Fermi velocity and density of states near the Fermi level of crystals with the fcc structure

For 10 crystals with the fcc structure, the Fermi velocity and density of states near the Fermi level given below were obtained from LDA (VWN) calculations performed in FLEUR MaX-R8.1. Structural relaxation preceded the calculations and was carried out with PBEsol.

| crystal | mean Fermi velocity (×10⁵ m/s) | DOS within 0.2 eV of the Fermi level (states/eV per atom) |
|---|---|---|
| Au | 13.3 | 0.29 |
| Cu | 11.0 | 0.30 |
| Sn | 14.9 | 0.53 |
| Re | 7.4 | 0.87 |
| Ru | 7.0 | 1.04 |
| W | 5.0 | 1.25 |
| Hf | 4.9 | 1.43 |
| Ti | 3.6 | 1.66 |
| Sc | 2.8 | 1.82 |
| Er | 0.3 | 15.29 |

For the majority of entries, a higher Fermi velocity is accompanied by a lower density of states near the Fermi level. Comparing Sn with Au gives a counterexample. The Fermi velocity of Sn (14.9 ×10⁵ m/s) exceeds that of Au (13.3 ×10⁵ m/s), while the density of states near the Fermi level of Sn (0.53 states/eV per atom) is higher than that of Au (0.29 states/eV per atom). Er has the highest density of states near the Fermi level in the table (15.29 states/eV per atom), and Au the lowest density of states near the Fermi level (0.29 states/eV per atom).